### Minimum direct gaps for a set of crystals that contain strontium

The values in the table below are the minimum direct gaps of 9 crystals that contain strontium, calculated with PBE using CP2K. The crystal structures themselves had been relaxed beforehand with PBEsol. The mean atomic mass in the table is not a result of the calculations but follows directly from the formula.

| crystal | structure | minimum direct gap (eV) | mean atomic mass (u) |
|---|---|---|---|
| SrMgTi2O6 | P4mm | 2.36 | 30.37 |
| Sr2CaTi3O9 | P4/mmm | 2.26 | 33.53 |
| SrTiO3 | I4/mcm | 2.01 | 36.70 |
| BaSrTi2O6 | P4/mmm | 2.05 | 41.67 |
| SrCaHfTiO6 | I-4 | 2.98 | 45.00 |
| Sr2WO5 | C2/m | 2.91 | 54.88 |
| SrTe2C2N2 | C2/c | 2.28 | 56.41 |
| SrHf2PbO6 | Fm-3m | 3.35 | 74.78 |
| SrCaSn | Pnma | 0.25 | 82.14 |

As far as this table goes, the mean atomic mass shows no clear dependence on the minimum direct gap. Sr2CaTi3O9 and SrTe2C2N2 have nearly the same minimum direct gap, 2.26 eV and 2.28 eV, yet their mean atomic masses differ clearly, at 33.53 u and 56.41 u. No crystal in the table has a minimum direct gap above that of SrHf2PbO6, which is 3.35 eV, or below that of SrCaSn, which is 0.25 eV.